### Computed bulk modulus and elastic constant C44 of selected crystals of space group R3m

We calculated the bulk modulus and elastic constant C44 of 15 crystals of space group R3m with LDA, using SIESTA 5.4.2. The table shows the results.

```
crystal  bulk modulus (GPa)  C44 (GPa)
Ga2TeSe                  33         13
Zn2BiBr                  36          8
Zn2SbBr                  41         10
Zn2PBr                   46          8
BiSbTe3                  47         43
BiSbS3                   51         40
BiSbSe3                  51         40
ReSeS                    59         19
TaNb3S8                  63         13
Nb3ReS8                  66         22
MoTeS                    66         26
MgSnSeS                  67         45
AlBAsN                  156         74
CdSiN2                  160         49
B2PN                    227        185
```

B2PN has the highest bulk modulus in the table, 227 GPa, and Ga2TeSe has the lowest, 33 GPa. As a tendency, the bulk modulus increases with the elastic constant C44, so crystals with a higher elastic constant C44 mostly show a higher bulk modulus.

Compared with TaNb3S8, BiSbTe3 has a higher elastic constant C44 (43 GPa against 13 GPa) but a lower bulk modulus (47 GPa against 63 GPa), which runs against the trend. For the 3 crystals that contain nitrogen, the mean bulk modulus comes to 181 GPa. The remaining crystals have a mean of 52 GPa.